### The volume per atom and density of crystals of space group Pm-3m that contain fluorine as calculated

I used UPET with PET-OMAD-S to calculate the volume per atom and density of 15 crystals of space group Pm-3m that contain fluorine. The table collects the results. The mean atomic mass is listed for reference and follows from the formula alone.

```
crystal	volume per atom (Å³)	mean atomic mass (u)	density (g/cm³)
K4I3F	39.0	69.5	3.0
Na4I3F	29.3	61.5	3.5
Rb4BrF3	28.5	59.8	3.5
Rb4ClF3	26.4	54.3	3.4
Cs3KF4	24.8	64.2	4.3
K4BrF3	24.5	36.7	2.5
Cs3LiF4	23.8	60.2	4.2
K4ClF3	22.6	31.1	2.3
BaSr3F8	16.8	46.0	4.6
CsLi3F4	16.3	28.7	2.9
Li4Cl3F	14.6	19.1	2.2
Na4H3F	13.4	14.2	1.8
CaCd3F8	13.1	44.1	5.6
Na3LiF4	11.6	19.0	2.7
NaLi3F4	9.5	15.0	2.6
```

In this table the largest volume per atom belongs to K4I3F, with 39.0 Å³, and the smallest volume per atom to NaLi3F4, with 9.5 Å³. The volume per atom tends to grow with the mean atomic mass, with some exceptions. I note CaCd3F8 and CsLi3F4 as one departure from the rule. The mean atomic mass of CaCd3F8 (44.1 u) is higher than that of CsLi3F4 (28.7 u), and still its volume per atom, 13.1 Å³, is smaller than 16.3 Å³.